**Minimum direct gaps across crystals that contain nitrogen**

We calculate the minimum direct gaps of 7 crystals that contain nitrogen with WC, running FLEUR MaX-R8.1, and collect the results in this table. The crystal structures come from an earlier relaxation with PBEsol. The calculations do not produce the mean atomic mass. We compute it from the formula.

```
crystal,mean atomic mass (u),minimum direct gap (eV)
Hf2SN2 (P-3m1),83.41,1.881
GaN (wurtzite),41.87,1.875
AlIn3N4 (Pm-3m),53.43,1.548
Sc3Al2N5 (C2/m),25.89,1.456
Y2ScAlGaN5 (Cm),38.95,1.385
Al2Ga2PN3 (Pm),33.30,0.280
MgGeN2 (R3m),31.24,0.215
```

As a rule, though not without exceptions, the mean atomic mass is higher where the minimum direct gap is larger. Compare Sc3Al2N5 with Al2Ga2PN3: Sc3Al2N5 has a larger minimum direct gap (1.456 eV against 0.280 eV), and still its mean atomic mass is lower (25.89 u against 33.30 u). Hf2SN2 has the largest minimum direct gap in the table, at 1.881 eV, and MgGeN2 has the smallest, at 0.215 eV. Nearly equal minimum direct gaps (1.881 eV for Hf2SN2, 1.875 eV for GaN) go with clearly different mean atomic masses (83.41 u and 41.87 u).